### Crystals that contain chlorine: minimum direct gap and mean nearest-neighbour distance

The table lists minimum direct gap and mean nearest-neighbour distance for 14 crystals that contain chlorine, calculated with revPBE+D3(BJ) in CP2K. The column for mean atomic mass is taken from the formula, not from the calculations.

| crystal | minimum direct gap (eV) | mean nearest-neighbour distance (Å) | mean atomic mass (u) |
|---|---|---|---|
| Zn2GeP2Cl2 (C2) | 0.467 | 2.314 | 48 |
| Ag2BrCl (R-3m) | 0.758 | 2.789 | 83 |
| Cs2LiInCl6 (P4/mmm) | 0.950 | 2.738 | 60 |
| Cs2InAgCl6 (Fm-3m) | 1.029 | 2.816 | 70 |
| Ba2PCl (R-3m) | 1.264 | 3.212 | 85 |
| BiClO (P4/nmm) | 2.712 | 2.592 | 87 |
| CdCl2 (R-3m) | 3.680 | 2.656 | 61 |
| Na3BrCl2 (P-6m2) | 4.130 | 2.850 | 37 |
| K3BrCl2 (P-6m2) | 4.578 | 3.203 | 45 |
| LaCl3 (P6_3/m) | 4.595 | 2.939 | 61 |
| Sr2CN2Cl2 (C2/m) | 4.896 | 2.143 | 41 |
| Na4BrCl3 (Pm-3m) | 5.183 | 2.838 | 35 |
| AlCl3 (C2/m) | 5.197 | 2.322 | 33 |
| LiCl (rock salt) | 6.973 | 2.499 | 21 |

LiCl tops the table in minimum direct gap with 6.973 eV, while Zn2GeP2Cl2 comes last with 0.467 eV. In most pairs, the crystal with the larger minimum direct gap has the lower mean atomic mass. The tendency does not hold for BiClO and Zn2GeP2Cl2. The minimum direct gap of BiClO is larger, at 2.712 eV against 0.467 eV, but its mean atomic mass is higher: 87 u against 48 u.